The table below gives the elastic constant C11, elastic constant C12, density and transverse speed of sound of 9 crystals of space group Pm-3m, which I calculated with PBE in Quantum ESPRESSO 7.5.

```
crystal  C11 (GPa)  C12 (GPa)  density (g/cm³)  transverse speed of sound (km/s)
La3InSi         91      10.69              5.0                              2.04
Y3PbC          169      32.84              6.8                              2.96
Ca3PI3          71      11.32              3.7                              2.31
NbO            533      99.39              7.1                              4.59
Hf3TiN4        574     115.35             11.8                              3.74
ScGa3N4        304     137.32              6.2                              4.55
BaSr3F8        107      38.54              4.3                              2.59
Pb4Se3S        116      14.14              7.8                              1.87
ZrRu3C         515     134.65              9.9                              4.03
```

Hf3TiN4 has the highest density in the table, at 11.8 g/cm³, and Ca3PI3 the lowest, at 3.7 g/cm³. I see a general tendency for density and elastic constant C11 to increase together. Pb4Se3S and ScGa3N4 go against this: Pb4Se3S has the higher density of the two (7.8 g/cm³ against 6.2 g/cm³), yet its elastic constant C11 is lower (116 GPa against 304 GPa).